### Band gap and volume per atom for a set of crystals that contain sodium

In this example we computed the band gap and volume per atom of 11 crystals that contain sodium. Every calculation used PW91 and was run in VASP.

| crystal | structure | band gap (eV) | volume per atom (Å³) |
|---|---|---|---|
| Na2TaZnO4 | P-6m2 | 0.00 | 14.36 |
| NaAlAg3 | P6/mmm | 0.00 | 19.95 |
| NaO2 | rutile | 0.00 | 13.62 |
| Na2MnZnO4 | P-6m2 | 0.00 | 13.01 |
| NaPt3B | P6/mmm | 0.00 | 15.23 |
| Na2VZnO4 | P-6m2 | 0.00 | 13.36 |
| NaCrSe2 | R-3m | 0.75 | 21.04 |
| Na2Te | antifluorite | 2.05 | 32.81 |
| NaLiGa2S4 | I-4 | 2.77 | 22.25 |
| NaScO2 | R-3m | 3.99 | 12.00 |
| NaF | rock salt | 6.16 | 12.92 |

- Sorting the crystals by volume per atom did not put the band gap in any clear order.
- We split the table into two groups. The 5 crystals that contain oxygen had a mean volume per atom of 13.27 Å³, and the rest had a mean of 20.70 Å³.
- Looking down the volume per atom column, we found the largest value for Na2Te (32.81 Å³) and the smallest for NaScO2 (12.00 Å³).
- The volume per atom alone did not fix the band gap. For example, Na2MnZnO4 (13.01 Å³) and NaF (12.92 Å³) were very close in volume per atom, but their band gap values, 0.00 eV and 6.16 eV, were clearly apart.

Whether all of these crystals can be made was not something these calculations revealed. Some of them are found only on paper.